**Point defects in crystals that contain cadmium: density of states near the Fermi level and distance to the site's neighbours**

The data set covers 9 point defects in crystals that contain cadmium. For each crystal it gives density of states near the Fermi level and distance to the site's neighbours, calculated with PBEsol using VASP 6.6.1.

```
crystal,crystal structure,defect,DOS within 0.4 eV of the Fermi level (states/eV per atom),mean distance to neighbours (Å)
Li6Tl5Cd,P3m1,"Ge-doped, cell of 36 atoms",0.3,3.0625
CdAuSn2,P-3m1,"In-doped, cell of 36 atoms",0.4,3.0369
ScCd3,P6_3/mmc,"Mn-doped, cell of 24 atoms",0.6,3.0137
CdSnSe2,P4/mmm,"In-doped, cell of 32 atoms",0.2,2.9785
SrGa2CdPd,Cmme,"Mg-doped, cell of 30 atoms",0.5,2.9517
Cd,hcp,4.17% Al,0.3,2.9299
Cd3Ni,Cu3Au type,4.17% Au,0.5,2.8702
Cd2Rh,P4/mmm,"25% Pd, −0.8% biaxial strain in the (001) plane",0.3,2.7740
CdGeAsP,R3m,"S-doped, cell of 28 atoms",0.3,2.4750
```

The distance to the site's neighbours ranges from 2.4750 Å for S-doped CdGeAsP to 3.0625 Å for Ge-doped Li6Tl5Cd. In this table, density of states near the Fermi level and distance to the site's neighbours show no clear relation.